**Comparing films with (110) faces by density of states near the Fermi level and work function**

This page gives calculated density of states near the Fermi level and work function for 13 films with (110) faces. The calculations were done in GPAW at the rSCAN level. These calculations start from structures that had already been relaxed with PBEsol.

| crystal | crystal structure | film | DOS within 0.2 eV of the Fermi level (states/eV per atom) | work function (eV) |
|---|---|---|---|---|
| MnGaCo2(110) | Heusler | 8.0 Å | 0.755 | 4.80 |
| BaGe5(110) | Imma | 6.3 Å | 0.231 | 4.04 |
| NiMo(110) | P4/mmm | 5.5 Å | 1.065 | 4.36 |
| Au(110) | – | 9 Å, Au at the surface | 0.299 | 5.05 |
| Hf(110) | fcc | 4.7 Å | 1.070 | 3.53 |
| Ba3Sr(110) | Fm-3m | 13.7 Å | 1.377 | 2.58 |
| TiSiGe(110) | F222 | 8.4 Å | 0.508 | 4.11 |
| Si(110) | I4_1/amd | 21.9 Å | 0.359 | 4.89 |
| BeCo(110) | CsCl type | 10.9 Å | 0.838 | 4.95 |
| InP(110) | rock salt | 5.8 Å | 0.560 | 4.80 |
| WMoSi4(110) | Cmme | 3.9 Å | 0.554 | 5.07 |
| Li3Au(110) | Fm-3m | 13.2 Å | 0.323 | 3.22 |
| WSiGe(110) | I4mm | 11.5 Å | 0.555 | 4.38 |

In this table the work function and the density of states near the Fermi level do not seem to be related in any clear way.